### Crystals of space group Pm-3m: lattice parameter a and effective hole mass

I ran 7 crystals of space group Pm-3m through SIESTA 5.4.2 at the WC level. The table gives their lattice parameter a and effective hole mass.

| crystal | a (Å) | hole mass (mₑ) |
|---|---|---|
| Li8SeS3 | 5.790 | 0.67 |
| Li8Se3S | 5.930 | 0.60 |
| Sc3InN4 | 4.536 | 0.55 |
| ScAl3N4 | 4.200 | 0.42 |
| YAl3N4 | 4.370 | 0.40 |
| Mg8SiGe3 | 6.382 | 0.18 |
| Sr3PbO4 | 5.147 | 0.16 |

In this set, lattice parameter a and effective hole mass look unrelated.